### Calculated density of states near the Fermi level and defect formation energy of point defects in crystals that contain nitrogen

Listed below are the density of states near the Fermi level and defect formation energy of 19 point defects in crystals that contain nitrogen. All values were calculated with r2SCAN in the unnamed plane-wave code.

```
crystal     crystal structure                                                                   defect  DOS within 0.4 eV of the Fermi level (states/eV per atom)  defect formation energy (eV)
Ti3MoN2                  Imm2  B interstitial, −3% biaxial strain in the (001) plane, cell of 31 atoms                                                       0.56                         −0.57
Hf2CN                   P-3m1                                             Hf vacancy, cell of 35 atoms                                                       0.26                          6.06
ZrTiNbN3                 Imm2                                      Zr-on-Nb antisite, cell of 30 atoms                                                       0.38                         −1.52
Zr3TiNb2N6                 Cm                                         O interstitial, cell of 25 atoms                                                       0.31                         −0.04
Zr2HfTi2N5               C2/m                                             Ti vacancy, cell of 29 atoms                                                       0.25                          2.23
Hf3CN2                 I4/mmm                                        N-on-C antisite, cell of 30 atoms                                                       0.23                         −1.27
NbWCN                    Pmm2                                        C-on-N antisite, cell of 32 atoms                                                       0.14                          1.25
NbMoN2                   P3m1                               Mo vacancy (site 2 of 2), cell of 31 atoms                                                       0.34                          0.77
TiW2CN2                 P-6m2                                        C-on-N antisite, cell of 24 atoms                                                       0.29                          1.61
NbN                   WC type                                              N vacancy, cell of 53 atoms                                                       0.15                          2.06
Hf2InN               P6_3/mmc                                        In interstitial, cell of 33 atoms                                                       0.33                          5.17
Ta2Nb3N5                P-6m2                                      Nb-on-Ta antisite, cell of 40 atoms                                                       0.08                          0.00
ZrTiN2                 P4/mmm                                         O interstitial, cell of 33 atoms                                                       0.40                         −0.42
Sc5N4                    R-3m                               Sc vacancy (site 1 of 3), cell of 35 atoms                                                       0.25                          2.28
Hf2TiNb3N6               P3m1                                N vacancy (site 3 of 6), cell of 47 atoms                                                       0.35                          3.22
Hf2AlN               P6_3/mmc                                       N-on-Al antisite, cell of 32 atoms                                                       0.35                          1.23
WMoN2                    P3m1                                       Mo-on-W antisite, cell of 36 atoms                                                       0.65                         −0.19
Hf2Ti4C3N3                 Cm                                         H interstitial, cell of 25 atoms                                                       0.30                          1.47
Ti3AlN4                  P3m1                                N vacancy (site 3 of 4), cell of 31 atoms                                                       0.51                          4.69
```

For these crystals, density of states near the Fermi level and defect formation energy are not clearly related. Of all entries, the Hf vacancy in Hf2CN has the highest defect formation energy and the Zr-on-Nb antisite in ZrTiNbN3 the lowest defect formation energy, with 6.06 eV and −1.52 eV.

Only neutral defects are treated, and atoms are exchanged with the pure elements.